### Films with (11-20) faces: computed work function, density of states near the Fermi level and surface energy

The table summarizes the work function, density of states near the Fermi level and surface energy computed for 8 films with (11-20) faces, using the r2SCAN method as implemented in VASP.

```
crystal          crystal structure    film  work function (eV)  DOS within 0.2 eV of the Fermi level (states/eV per atom)  surface energy (J/m²)
ScIn3C3(11-20)               P-6m2   9.5 Å               3.542                                                       0.37                    0.3
YNbN2(11-20)              P6_3/mmc   4.7 Å               3.132                                                       0.43                    2.4
Si5C3(11-20)                  P3m1   7.9 Å               4.910                                                       0.22                    1.4
Zr2S(11-20)              CdI2 type  14.1 Å               3.268                                                       0.60                    1.7
Sc4GaPt3(11-20)               R-3m   4.6 Å               3.614                                                       0.73                    1.2
ThLuAl6(11-20)               P-6m2  15.7 Å               3.790                                                       0.41                    1.4
Cu2Ag(11-20)                 P-3m1   4.0 Å               4.319                                                       0.38                    1.3
CuAg(11-20)                   R-3m   6.9 Å               4.166                                                       0.32                    1.2
```

The largest work function is found for Si5C3(11-20) (4.910 eV), the smallest for YNbN2(11-20) (3.132 eV). In most cases, the work function is smaller where the density of states near the Fermi level is higher. One counterexample is found in Sc4GaPt3(11-20), whose density of states near the Fermi level is higher than that of YNbN2(11-20) (0.73 states/eV per atom against 0.43 states/eV per atom) while its work function is larger (3.614 eV against 3.132 eV).